The density of states near the Fermi level, work function and mean nearest-neighbour distance of films with (001) faces

Here we collect calculated values of the density of states near the Fermi level, work function and mean nearest-neighbour distance for 16 films with (001) faces. Every value comes from r2SCAN+SOC calculations run in the unnamed plane-wave code.

| crystal | crystal structure | film | DOS within 0.2 eV of the Fermi level (states/eV per atom) | work function (eV) | mean nearest-neighbour distance (Å) |
|---|---|---|---|---|---|
| HfTi4N4(001) | I4/m | 8.4 Å | 0.45 | 2.8 | 2.049 |
| ThB12(001) | Fm-3m | 11.3 Å | 0.27 | 5.0 | 1.785 |
| LaY(001) | – | 10 Å, La at the surface | 1.71 | 2.9 | 3.517 |
| YTa(001) | – | 10 Å, Ta at the surface | 1.04 | 4.1 | 3.127 |
| AlAu2(001) | – | 9 Å, Au at the surface | 0.33 | 4.8 | 2.713 |
| Hf2TiCN2(001) | I4/mmm | 20.6 Å | 0.26 | 2.3 | 2.189 |
| Pd(001) | fcc | 9.7 Å | 1.91 | 5.1 | 2.749 |
| Ta4NbC4(001) | I4/m | 4.4 Å | 0.50 | 3.5 | 2.148 |
| Pt(001) | fcc | 5.9 Å | 1.66 | 5.6 | 2.741 |
| Nb2W(001) | I4/mmm | 9.7 Å | 1.20 | 3.8 | 2.747 |
| HfTa2C3(001) | I4/mmm | 20.2 Å | 0.31 | 3.5 | 2.201 |
| YSc(001) | – | 10 Å, Sc at the surface | 2.57 | 2.7 | 3.301 |
| AlAuHg(001) | – | 9 Å, Hg at the surface | 0.37 | 4.7 | 2.806 |
| Nb(001) | bcc | 4.9 Å | 0.88 | 3.6 | 2.737 |
| Y(001) | – | 10 Å, Y at the surface | 2.30 | 2.7 | 3.474 |
| InTe(001) | rock salt | 18.9 Å | 0.43 | 4.4 | 3.081 |

- The work function ranges from 2.3 eV for Hf2TiCN2(001) up to 5.6 eV for Pt(001).
- The work function and the mean nearest-neighbour distance show no obvious connection across these crystals.
- Although ThB12(001) and Pd(001) are almost matched in work function (5.0 eV versus 5.1 eV), they are well apart in mean nearest-neighbour distance (1.785 Å versus 2.749 Å).
- Of the crystals in the table, 3 contain hafnium. Their work function averages 2.9 eV, against 4.1 eV for the others.